The table lists the volume per atom and band gap of 11 crystals of space group R-3m, calculated with AM05 in Quantum ESPRESSO. The mean atomic mass is fixed by the formula of each crystal.

```
crystal  volume per atom (Å³)  mean atomic mass (u)  band gap (eV)
LiAlO2                   8.14                    16          6.245
NaAlO2                   9.63                    20          4.799
CaCN2                   14.52                    20          3.642
CaAs2C                  29.93                    50          0.597
AlCuO2                   9.27                    31          0.398
PdRh                    14.00                   105          0.000
Bi                      34.84                   209          0.000
AuPt                    15.83                   196          0.000
FePt                    13.47                   125          0.000
CuPt                    13.31                   129          0.000
AgPt                    15.47                   151          0.000
```

Of all entries, Bi has the largest volume per atom (34.84 Å³) and LiAlO2 the smallest volume per atom (8.14 Å³). Most crystals with a higher mean atomic mass also show a larger volume per atom. An exception appears when CuPt is compared with CaCN2. With a mean atomic mass of 129 u against 20 u, CuPt has the higher mean atomic mass, while its volume per atom (13.31 Å³) is smaller than that of CaCN2 (14.52 Å³). FePt and CaAs2C also depart from the tendency. Although FePt has the higher mean atomic mass of the two (125 u against 50 u), its volume per atom of 13.47 Å³ is smaller than the 29.93 Å³ found for CaAs2C. The volume per atom grows steadily along CuPt 13.31 Å³, AgPt 15.47 Å³, AuPt 15.83 Å³, where one element moves down its group. For the 3 crystals that contain oxygen, the mean volume per atom is 9.01 Å³, against 18.92 Å³ for the rest.